### Worked example: degree of spin polarisation near the Fermi level, maximum atomic spin moment and density of states near the Fermi level of crystals that contain carbon

Using GPAW with RPBE, degree of spin polarisation near the Fermi level, maximum atomic spin moment and density of states near the Fermi level were computed for 6 crystals that contain carbon, and these values make up the table below. These values were computed on structures relaxed beforehand with PBE.

| crystal | structure | degree of spin polarisation (%) | max. spin moment of an atom (μB) | DOS within 0.2 eV of the Fermi level (states/eV per atom) |
|---|---|---|---|---|
| V3C2F | P-4m2 | 17.3 | 0.7 | 0.81 |
| Ti5TaC4 | P3m1 | 18.8 | 0.2 | 0.50 |
| Mn3SnC | Pm-3m | 34.3 | 1.2 | 0.80 |
| Mn3ZnC | Pm-3m | 37.8 | 2.3 | 0.60 |
| Mn3AlC | Pm-3m | 41.9 | 1.4 | 0.74 |
| Mn3InC | Pm-3m | 51.6 | 2.0 | 1.05 |

Maximum atomic spin moment and degree of spin polarisation near the Fermi level tend to move together here, a larger maximum atomic spin moment mostly coming with a higher degree of spin polarisation near the Fermi level. V3C2F runs against this trend. Its maximum atomic spin moment is larger than that of Ti5TaC4 (0.7 μB against 0.2 μB), yet its degree of spin polarisation near the Fermi level is lower (17.3 % against 18.8 %).